The values of density of states near the Fermi level and substitution energy below were calculated, not measured. They cover 14 bismuth-doped crystals and were obtained with r2SCAN in VASP.

| crystal | crystal structure | defect | DOS within 0.4 eV of the Fermi level (states/eV per atom) | substitution energy (eV) |
|---|---|---|---|---|
| HfTi2CN2 | P-3m1 | Bi-doped, cell of 24 atoms | 0.30 | 8.4 |
| Ta2Nb3C5 | R-3m | Bi-doped, cell of 40 atoms | 0.30 | 7.7 |
| Zr4HfN4 | I4/m | Bi-doped, cell of 36 atoms | 0.36 | 5.1 |
| Pd2Si | antifluorite | Bi-doped, cell of 24 atoms | 0.50 | 2.4 |
| IrRuO4 | P-42_1m | Bi-doped, cell of 24 atoms | 0.50 | 1.7 |
| SiGeSn2 | P3m1 | Bi-doped, cell of 32 atoms | 0.17 | 0.9 |
| Cu3Sn | P6_3/mmc | Bi-doped, cell of 24 atoms | 0.25 | 0.9 |
| IrSn2 | fluorite | Bi-doped, cell of 24 atoms | 0.41 | 0.6 |
| Au5Sn | R32 | Bi-doped, cell of 24 atoms | 0.28 | 0.6 |
| Ti | P6/mmm | Bi-doped, cell of 36 atoms | 1.07 | 0.3 |
| BaLaAuSi3 | Amm2 | Bi-doped, cell of 24 atoms | 0.43 | 0.1 |
| Zn3Ag3Sn2 | Pmm2 | Bi-doped, cell of 32 atoms | 0.28 | 0.1 |
| AuSb2 | Pa-3 | Bi-doped, cell of 24 atoms | 0.40 | 0.1 |
| Sb | R-3m | Bi-doped, cell of 32 atoms | 0.18 | 0.0 |

Between the density of states near the Fermi level and the substitution energy, this table shows no clear connection. Each defect is neutral. Its energy is given for atoms exchanged with the pure elements.